Each row is one of 17 crystals of space group P-3m1 that contain oxygen. The columns give the volume per atom, maximum zone-centre phonon frequency without LO shift, density and formation energy. These are calculated values (MACE-MPA-0, MACE). Keep in mind that some of these crystals exist only on paper. Calculations like these cannot tell whether all of them can be made.

```
crystal     volume per atom (Å³)  max. phonon at Γ, no LO shift (cm⁻¹)  density (g/cm³)  formation energy (eV/atom)
Ti4In2BO                   15.25                                 451.2              6.1                      −0.888
KAg3O2                     23.49                                 507.9              4.7                      −0.441
Mg2CuO3                     9.73                                 513.0              4.6                      −2.010
HfCu2GeO4                  13.19                                 604.0              7.0                      −1.623
GaCu2BiO4                  14.22                                 627.9              6.9                      −1.089
GaIn3Cu4O8                 13.64                                 649.6              6.1                      −1.293
ZnCu2SiO4                  10.88                                 664.8              5.4                      −1.201
Mg2SnO4                    12.52                                 673.4              4.4                      −2.214
HfZnCu2O4                  13.12                                 689.0              6.9                      −1.615
AlInCu2O4                  12.27                                 710.4              5.6                      −1.644
La2Al3BiO9                 11.10                                 736.9              7.1                      −3.020
Li2InRhO4                  13.15                                 787.8              4.7                      −1.475
La2ScAl3O9                 10.64                                 791.1              5.7                      −3.297
SrNb2Pb3O9                 16.43                                 810.5              7.0                      −2.193
YAl2BiO6                   12.60                                 817.0              5.9                      −2.743
SrCa3Nb2O9                 15.76                                 853.4              3.8                      −2.885
HfAl2CdO6                  11.42                                 860.2              6.4                      −2.761
```

The maximum zone-centre phonon frequency without LO shift spans from 451.2 cm⁻¹ for Ti4In2BO to 860.2 cm⁻¹ for HfAl2CdO6. Crystals with a higher maximum zone-centre phonon frequency without LO shift tend to have a lower formation energy. Take ZnCu2SiO4 and Mg2CuO3. The maximum zone-centre phonon frequency without LO shift of ZnCu2SiO4 is higher (664.8 cm⁻¹ vs. 513.0 cm⁻¹), but its formation energy is higher (−1.201 eV/atom vs. −2.010 eV/atom). This goes against the trend. There is a further exception. Li2InRhO4 has a higher maximum zone-centre phonon frequency without LO shift than Mg2SnO4, 787.8 cm⁻¹ against 673.4 cm⁻¹. Its formation energy, however, is higher. The values are −1.475 eV/atom for Li2InRhO4 and −2.214 eV/atom for Mg2SnO4. Compare KAg3O2 and Mg2CuO3. The maximum zone-centre phonon frequency without LO shift is nearly equal (507.9 cm⁻¹ and 513.0 cm⁻¹). The formation energy, however, is −0.441 eV/atom and −2.010 eV/atom. The mean maximum zone-centre phonon frequency without LO shift is 783.1 cm⁻¹ for the 5 crystals that contain aluminium. It is 652.7 cm⁻¹ for the remaining crystals.